# Computed band gap and effective hole mass of crystals of four elements

The table holds calculated band gap and effective hole mass. It covers 9 crystals of four elements. The method is HLE17, and the program is VASP 6.6.1. The structures used here come from an earlier relaxation with PBEsol.

```
crystal            band gap (eV)  hole mass (mₑ)
AlHgSbSe (R3m)             0.458           0.176
MgBeHg2Te4 (P3m1)          0.757           0.243
ZnAlSbSe (R3m)             0.900           0.254
AlCdSbSe (R3m)             1.216           0.239
Zn3SnSe2S2 (Cmm2)          1.246           0.907
La2MnCdO6 (R-3)            1.945           2.192
MgBeCd2Te4 (P3m1)          1.987           0.447
MgZn2BeTe4 (P3m1)          2.416           0.437
MgZn3Se2S2 (Cmm2)          2.897           0.531
```

The effective hole masses mostly follow the band gaps. A crystal with a larger band gap usually has a larger effective hole mass. MgZn2BeTe4 and Zn3SnSe2S2 are one exception to this. The band gap of MgZn2BeTe4 is larger (2.416 eV against 1.246 eV). Its effective hole mass is smaller (0.437 mₑ against 0.907 mₑ).

A further case runs against the tendency. For MgZn3Se2S2, the band gap is 2.897 eV, and for La2MnCdO6 it is 1.945 eV. The effective hole mass of MgZn3Se2S2 is smaller, at 0.531 mₑ compared to 2.192 mₑ for La2MnCdO6. The mean band gap is 0.858 eV for the 3 crystals that contain antimony. For the remaining crystals it is 1.875 eV.